# Point defects in crystals that contain indium, calculated defect formation energy and maximum shift of a host atom

Logged here are 18 point defects in crystals that contain indium with their defect formation energy and maximum shift of a host atom, computed at the PET-OMat-S level using UPET 0.3.1.

```json
[
  {"crystal": "ZnAlInO4", "crystal structure": "Imma", "defect": "In vacancy, cell of 27 atoms", "defect formation energy (eV)": 7.36, "max. shift of a host atom (Å)": 0.108},
  {"crystal": "AlIn3N4", "crystal structure": "P3m1", "defect": "In vacancy (site 1 of 3), cell of 31 atoms", "defect formation energy (eV)": 5.79, "max. shift of a host atom (Å)": 0.221},
  {"crystal": "Ga3InN4", "crystal structure": "P3m1", "defect": "In vacancy, cell of 31 atoms", "defect formation energy (eV)": 5.32, "max. shift of a host atom (Å)": 0.198},
  {"crystal": "GaIn6P7", "crystal structure": "R3m", "defect": "In vacancy (site 2 of 6), cell of 41 atoms", "defect formation energy (eV)": 3.87, "max. shift of a host atom (Å)": 0.302},
  {"crystal": "AlGaInN3", "crystal structure": "P3m1", "defect": "N vacancy (next to 3 Al and 1 In), cell of 35 atoms", "defect formation energy (eV)": 3.40, "max. shift of a host atom (Å)": 0.290},
  {"crystal": "Al2In3As3P2", "crystal structure": "R3m", "defect": "Al-on-P antisite (site 2 of 2), cell of 30 atoms", "defect formation energy (eV)": 2.79, "max. shift of a host atom (Å)": 0.227},
  {"crystal": "Al3InAs3N", "crystal structure": "Cm", "defect": "As vacancy (site 1 of 2), cell of 31 atoms", "defect formation energy (eV)": 2.22, "max. shift of a host atom (Å)": 1.012},
  {"crystal": "In5SbP4", "crystal structure": "R3m", "defect": "P vacancy (site 1 of 4), cell of 29 atoms", "defect formation energy (eV)": 2.19, "max. shift of a host atom (Å)": 0.226},
  {"crystal": "MgIn4CdSe8", "crystal structure": "F-43m", "defect": "Se vacancy (next to 1 Cd and 3 In), cell of 27 atoms", "defect formation energy (eV)": 2.08, "max. shift of a host atom (Å)": 1.790},
  {"crystal": "Sc3AlInN5", "crystal structure": "R3m", "defect": "Al-on-Sc antisite (site 3 of 3), cell of 30 atoms", "defect formation energy (eV)": 2.06, "max. shift of a host atom (Å)": 0.124},
  {"crystal": "In4Te5S", "crystal structure": "Cm", "defect": "Te vacancy (site 2 of 3), cell of 29 atoms", "defect formation energy (eV)": 1.49, "max. shift of a host atom (Å)": 1.593},
  {"crystal": "Na3In", "crystal structure": "I4/mmm", "defect": "N interstitial, cell of 33 atoms", "defect formation energy (eV)": 0.43, "max. shift of a host atom (Å)": 0.280},
  {"crystal": "In2CuAgS4", "crystal structure": "I-4", "defect": "Ag-on-Cu antisite, cell of 32 atoms", "defect formation energy (eV)": 0.27, "max. shift of a host atom (Å)": 0.201},
  {"crystal": "GaIn2Sb3", "crystal structure": "P3m1", "defect": "Ga-on-In antisite (site 1 of 2), cell of 24 atoms", "defect formation energy (eV)": -0.03, "max. shift of a host atom (Å)": 0.133},
  {"crystal": "GaIn4As2P3", "crystal structure": "Cm", "defect": "P-on-As antisite (site 2 of 2), cell of 30 atoms", "defect formation energy (eV)": -0.04, "max. shift of a host atom (Å)": 0.077},
  {"crystal": "In5AgSe4S4", "crystal structure": "P-42m", "defect": "Cu interstitial, cell of 29 atoms", "defect formation energy (eV)": -0.10, "max. shift of a host atom (Å)": 3.965},
  {"crystal": "AlIn4As5", "crystal structure": "Imm2", "defect": "Al-on-In antisite (site 1 of 2), cell of 30 atoms", "defect formation energy (eV)": -0.43, "max. shift of a host atom (Å)": 0.154},
  {"crystal": "GaInAs2", "crystal structure": "P-4m2", "defect": "Li interstitial, cell of 33 atoms", "defect formation energy (eV)": -0.52, "max. shift of a host atom (Å)": 0.071}
]
```

As far as this table goes, knowing the maximum shift of a host atom of a crystal tells one little about its defect formation energy. The In vacancy in Ga3InN4 and the Ag-on-Cu antisite in In2CuAgS4 have almost the same maximum shift of a host atom (0.198 Å and 0.201 Å), yet their values of defect formation energy differ clearly: 5.32 eV against 0.27 eV. All defects are taken as neutral. Defect energies refer to exchange of atoms with the pure elements.